## Calculated elastic constant C13 and effective hole mass for crystals that contain yttrium

Calculated values only: elastic constant C13 and effective hole mass of 7 crystals that contain yttrium, obtained with VASP at the PBE level.

| crystal | structure | C13 (GPa) | hole mass (mₑ) |
|---|---|---|---|
| YScInN3 | P-3m1 | 84 | 0.43 |
| YAl4N5 | I4/m | 126 | 0.45 |
| YIn4N5 | I4/m | 105 | 0.58 |
| YAlO3 | P3m1 | 40 | 1.38 |
| YNbSi2O8 | I-4m2 | 126 | 2.51 |
| YAlN2 | R3m | 82 | 2.43 |
| NaYS2 | R-3m | 23 | 0.58 |

For these entries, effective hole mass and elastic constant C13 appear unrelated. At 2.51 mₑ, the effective hole mass of YNbSi2O8 is the largest in the set, while YScInN3 sits at the bottom with 0.43 mₑ.